Table of Drude plasma energy, minimum optical phonon frequency, Fermi velocity and basal-plane product of resistivity and mean free path for crystals that contain zinc

The following table contains calculated values: the Drude plasma energy, minimum optical phonon frequency, Fermi velocity and basal-plane product of resistivity and mean free path of 8 crystals that contain zinc, obtained with PBEsol in the unnamed plane-wave code.

| crystal | Drude plasma energy (eV) | min. optical phonon at Γ (cm⁻¹) | mean Fermi velocity (×10⁵ m/s) | basal-plane product of resistivity and mean free path (×10⁻¹⁶ Ω m²) |
|---|---|---|---|---|
| ZnPt (WC type) | 7.729 | 120.69 | 7.12 | 7.542 |
| Sc2ZnGa (P4/mmm) | 3.730 | 58.72 | 3.42 | 14.221 |
| BaZn2Ni (R3m) | 4.701 | 45.58 | 4.57 | 10.355 |
| Zn2InN (R-3m) | 5.185 | 31.60 | 6.10 | 14.852 |
| Zn2CuAg (P4/mmm) | 9.017 | 106.65 | 12.11 | 7.694 |
| Zn2CuPd (P4/mmm) | 7.941 | 134.15 | 8.65 | 8.170 |
| Zn3Pt (P-6m2) | 7.002 | 66.86 | 7.54 | 9.670 |
| MgZn2Cu (P4/mmm) | 7.862 | 129.34 | 10.95 | 9.612 |

On the whole, the crystals with the higher Fermi velocity are also those with the higher Drude plasma energy. Compare Zn3Pt with ZnPt. The Fermi velocity is higher for Zn3Pt (7.54 ×10⁵ m/s, against 7.12 ×10⁵ m/s), while the Drude plasma energy of Zn3Pt is lower (7.002 eV, against 7.729 eV).